For 10 crystals of space group P-3m1 that contain nitrogen, we calculated the densities of states near the Fermi level with PBE, using GPAW. The results are given below. All structures used here were relaxed beforehand with PBEsol. The mean atomic mass is not a calculated result but follows directly from the chemical formula.

| crystal | DOS within 0.2 eV of the Fermi level (states/eV per atom) | mean atomic mass (u) |
|---|---|---|
| TaW2N3 | 0.482 | 98.44 |
| VMoN2 | 0.473 | 43.73 |
| TiNb2N3 | 0.449 | 45.95 |
| TaNb2N3 | 0.419 | 68.13 |
| ZrNb2N3 | 0.408 | 53.18 |
| TaMoN2 | 0.393 | 76.23 |
| NbMoN2 | 0.390 | 54.22 |
| HfNb2CN2 | 0.378 | 67.39 |
| ZrTi2N3 | 0.362 | 38.16 |
| TaNbN2 | 0.262 | 75.47 |

Across these crystals, the density of states near the Fermi level does not follow the mean atomic mass in any clear way. TaW2N3 has the highest density of states near the Fermi level in the table, and TaNbN2 has the lowest density of states near the Fermi level. TaMoN2 and TaNbN2 have nearly the same mean atomic mass (76.23 u and 75.47 u) but clearly different values of the density of states near the Fermi level (0.393 states/eV per atom and 0.262 states/eV per atom). In the series VMoN2 0.473 states/eV per atom, NbMoN2 0.390 states/eV per atom, TaMoN2 0.393 states/eV per atom, the density of states near the Fermi level does not change in one direction down the group.